Calculations with PBEsol in Quantum ESPRESSO 7.5 yield the distance to the site's neighbours, change in volume per atom, density of states near the Fermi level and substitution energy of the 12 oxygen-doped crystals in the table.

```json
[
  {"crystal": "NbMoCN", "crystal structure": "P3m1", "defect": "O-doped, cell of 36 atoms", "mean distance to neighbours (Å)": 2.243, "change in volume (%)": -0.258, "DOS within 0.4 eV of the Fermi level (states/eV per atom)": 0.31, "substitution energy (eV)": -2.99},
  {"crystal": "CrB", "crystal structure": "Cmcm", "defect": "O-doped, cell of 24 atoms", "mean distance to neighbours (Å)": 1.871, "change in volume (%)": 1.296, "DOS within 0.4 eV of the Fermi level (states/eV per atom)": 0.68, "substitution energy (eV)": 0.73},
  {"crystal": "Zr5HfN6", "crystal structure": "Pmmm", "defect": "O-doped, cell of 24 atoms", "mean distance to neighbours (Å)": 2.344, "change in volume (%)": 0.078, "DOS within 0.4 eV of the Fermi level (states/eV per atom)": 0.32, "substitution energy (eV)": -1.37},
  {"crystal": "TiN", "crystal structure": "NiAs type", "defect": "O-doped, cell of 36 atoms", "mean distance to neighbours (Å)": 2.144, "change in volume (%)": 0.079, "DOS within 0.4 eV of the Fermi level (states/eV per atom)": 0.38, "substitution energy (eV)": -1.85},
  {"crystal": "TaNbN", "crystal structure": "P31m", "defect": "O-doped, cell of 27 atoms", "mean distance to neighbours (Å)": 2.181, "change in volume (%)": 0.189, "DOS within 0.4 eV of the Fermi level (states/eV per atom)": 0.46, "substitution energy (eV)": -0.35},
  {"crystal": "Nb2WCN2", "crystal structure": "P3m1", "defect": "O-doped, cell of 24 atoms", "mean distance to neighbours (Å)": 2.236, "change in volume (%)": 0.110, "DOS within 0.4 eV of the Fermi level (states/eV per atom)": 0.13, "substitution energy (eV)": -1.20},
  {"crystal": "Hf4CN3", "crystal structure": "R-3m", "defect": "O-doped, cell of 32 atoms", "mean distance to neighbours (Å)": 2.333, "change in volume (%)": 0.124, "DOS within 0.4 eV of the Fermi level (states/eV per atom)": 0.25, "substitution energy (eV)": -1.12},
  {"crystal": "MgRh6P4", "crystal structure": "P-6m2", "defect": "O-doped, cell of 33 atoms", "mean distance to neighbours (Å)": 2.501, "change in volume (%)": -0.774, "DOS within 0.4 eV of the Fermi level (states/eV per atom)": 0.40, "substitution energy (eV)": 3.14},
  {"crystal": "TaN", "crystal structure": "P-62m", "defect": "O-doped, cell of 36 atoms", "mean distance to neighbours (Å)": 2.165, "change in volume (%)": 0.134, "DOS within 0.4 eV of the Fermi level (states/eV per atom)": 0.15, "substitution energy (eV)": -0.47},
  {"crystal": "Zr4HfN5", "crystal structure": "Immm", "defect": "O-doped, cell of 30 atoms", "mean distance to neighbours (Å)": 2.335, "change in volume (%)": 0.041, "DOS within 0.4 eV of the Fermi level (states/eV per atom)": 0.32, "substitution energy (eV)": -1.35},
  {"crystal": "ZrN", "crystal structure": "NiAs type", "defect": "O-doped, cell of 36 atoms", "mean distance to neighbours (Å)": 2.349, "change in volume (%)": -0.099, "DOS within 0.4 eV of the Fermi level (states/eV per atom)": 0.39, "substitution energy (eV)": -1.61},
  {"crystal": "ZrHfN2", "crystal structure": "Pmma", "defect": "O-doped, cell of 32 atoms", "mean distance to neighbours (Å)": 2.306, "change in volume (%)": 0.049, "DOS within 0.4 eV of the Fermi level (states/eV per atom)": 0.25, "substitution energy (eV)": -1.44}
]
```

In the table, the largest distance to the site's neighbours belongs to O-doped MgRh6P4 (2.501 Å) and the smallest distance to the site's neighbours to O-doped CrB (1.871 Å). On the whole, the change in volume per atom falls as the distance to the site's neighbours rises, though not in every case. An exception is O-doped Zr5HfN6: its distance to the site's neighbours is larger than that of O-doped NbMoCN (2.344 Å against 2.243 Å), yet its change in volume per atom is larger (0.078 % against -0.258 %). Energies are for neutral defects whose atoms are exchanged with the pure elements.